### Table of density, volume per atom and formation energy for crystals of space group P3m1

Listed here are 8 crystals of space group P3m1 together with their density, volume per atom and formation energy. All values were obtained from r2SCAN+rVV10 calculations carried out in the unnamed plane-wave code.

```
crystal	density (g/cm³)	volume per atom (Å³)	formation energy (eV/atom)
MgHfGe2O5	5.26	15.005	-2.0823
Ga3B5P2N6	3.18	13.358	0.0874
HfTiTe2Se2	6.66	26.555	-1.1522
GeBiSb3S7	5.04	23.901	-0.3334
Al3GaP2N2	3.28	15.243	-0.6443
BiPTe2	7.08	29.017	0.0391
HgPbSe2	7.01	33.490	-0.2858
HfPtTe2Se2	8.31	26.204	-0.8211
```

Across the table, the density is usually higher where the volume per atom is larger. Compared with HfPtTe2Se2, HgPbSe2 has a larger volume per atom (33.490 Å³ versus 26.204 Å³) but a lower density (7.01 g/cm³ versus 8.31 g/cm³), contrary to the general pattern. For any crystal, dividing the mean atomic mass in u by the volume per atom in Å³ and multiplying by 1.6605 yields the density in g/cm³. Averaged over the 3 crystals that contain selenium, the volume per atom is 28.750 Å³. The remaining crystals give a mean of 19.305 Å³.